### Computed electron affinity, ionisation energy and minimum direct gap of films that contain arsenic

For 8 films that contain arsenic, the electron affinity, ionisation energy and minimum direct gap given here come from PBE calculations run in SIESTA. The crystal structures were relaxed beforehand with r2SCAN.

| crystal | crystal structure | film | electron affinity (eV) | ionisation energy (eV) | minimum direct gap (eV) |
|---|---|---|---|---|---|
| Al2AsP(110) | Pmn2_1 | 13.6 Å | 3.673 | 5.3 | 1.78 |
| AlAs(110) | zinc blende | 6.0 Å | 4.878 | 5.2 | 0.55 |
| In3AsP2(100) | Imm2 | 4.2 Å | 3.340 | 5.2 | 1.90 |
| IrAs2(010) | P2_1/c | 6.1 Å | 4.491 | 5.0 | 0.65 |
| AlGa2Sb2As(11-20) | P3m1 | 4.2 Å | 3.438 | 4.9 | 1.62 |
| AlGaIn4As6(010) | Cm | 18.9 Å | 4.110 | 4.7 | 0.63 |
| AlIn2SbAs2(010) | Imm2 | 4.3 Å | 3.484 | 4.6 | 1.11 |
| GaInBiAs(11-20) | R3m | 11.0 Å | 3.850 | 4.3 | 0.41 |

As a rule, though not strictly, the minimum direct gap falls as the electron affinity rises in this table. IrAs2(010) and GaInBiAs(11-20) go against this tendency: IrAs2(010) has the larger electron affinity (4.491 eV against 3.850 eV), yet its minimum direct gap is larger (0.65 eV against 0.41 eV). The minimum direct gaps span 0.41 eV (GaInBiAs(11-20)) to 1.90 eV (In3AsP2(100)).